A table of density, formation energy, maximum zone-centre phonon frequency without LO shift and lattice parameter a for crystals of space group Pmm2 that contain nitrogen

Collected here are 14 crystals of space group Pmm2 that contain nitrogen together with their density, formation energy, maximum zone-centre phonon frequency without LO shift and lattice parameter a, as calculated in SevenNet with SevenNet-0. Calculations of this kind do not tell us whether all of these crystals can actually be made, and some of them exist only on paper.

| crystal | density (g/cm³) | formation energy (eV/atom) | max. phonon at Γ, no LO shift (cm⁻¹) | a (Å) |
|---|---|---|---|---|
| TaW3N4 | 15.61 | -0.3905 | 512.06 | 2.86 |
| TaNbCN | 10.88 | -0.5941 | 587.75 | 2.88 |
| Zr2TaNbN4 | 9.23 | -1.3745 | 596.85 | 3.11 |
| VWSiN | 9.17 | -0.3637 | 468.80 | 2.85 |
| NbVN2 | 7.03 | -0.8885 | 530.26 | 2.81 |
| CrMoN2 | 7.74 | -0.4102 | 649.11 | 2.74 |
| NbMoN2 | 8.41 | -0.6362 | 507.48 | 2.89 |
| TaCrCN | 10.90 | -0.2968 | 575.19 | 2.77 |
| Sc7GaN8 | 3.59 | -1.5135 | 683.35 | 3.43 |
| Cr2RuMoN4 | 8.02 | -0.1403 | 561.16 | 2.78 |
| HfVMo2N4 | 9.73 | -0.7828 | 554.61 | 2.98 |
| TaV3N4 | 8.49 | -0.9918 | 556.88 | 2.86 |
| Hf2TaNbN4 | 12.63 | -1.4271 | 609.41 | 3.08 |
| WMoN2 | 12.27 | -0.3165 | 507.74 | 2.87 |

The formation energy and the lattice parameter a largely run against each other: a higher formation energy usually comes with a smaller lattice parameter a. WMoN2 and NbVN2 provide a counterexample. The formation energy of WMoN2 is higher (-0.3165 eV/atom against -0.8885 eV/atom), but the lattice parameter a of WMoN2 is larger (2.87 Å against 2.81 Å). The largest lattice parameter a belongs to Sc7GaN8 (3.43 Å) and the smallest to CrMoN2 (2.74 Å). The 3 crystals that contain chromium have a mean lattice parameter a of 2.76 Å, against 2.97 Å for the others.